Listed here are 8 crystals that contain palladium together with their density, bulk modulus, Young's modulus and mean nearest-neighbour distance. All values were obtained from PET-OMat-S calculations carried out in UPET 0.3.1.

```
crystal             density (g/cm³)  bulk modulus (GPa)  Young's modulus (GPa)  mean nearest-neighbour distance (Å)
AgAu2Pd3 (Amm2)              13.714                 142                  106.6                                2.848
CoPdAs (Pnma)                 9.649                 165                  128.3                                2.386
CuPd3 (Cu3Au type)           10.956                 164                  130.8                                2.737
Cu6PdPt (Fm-3m)              11.072                 164                  156.4                                2.626
NiPd3Pt4Si8 (Pm)              9.660                 158                  165.4                                2.413
CoPdSi2 (P2_1/m)              6.859                 167                  179.2                                2.327
MnCo2Ni6Pd3 (Pm)              9.523                 169                  197.0                                2.504
Co3Pd2 (R-3m)                10.049                 173                  208.6                                2.554
```

The highest bulk modulus belongs to Co3Pd2 (173 GPa), the lowest to AgAu2Pd3 (142 GPa). In most cases, a crystal with a higher Young's modulus than another also has the higher bulk modulus of the two. Against this tendency, the bulk modulus of NiPd3Pt4Si8 is lower than that of CoPdAs, 158 GPa as opposed to 165 GPa, even though NiPd3Pt4Si8 has the higher Young's modulus of the two (165.4 GPa as opposed to 128.3 GPa). The 4 crystals that contain cobalt have a mean bulk modulus of 168 GPa, compared with 157 GPa for the rest.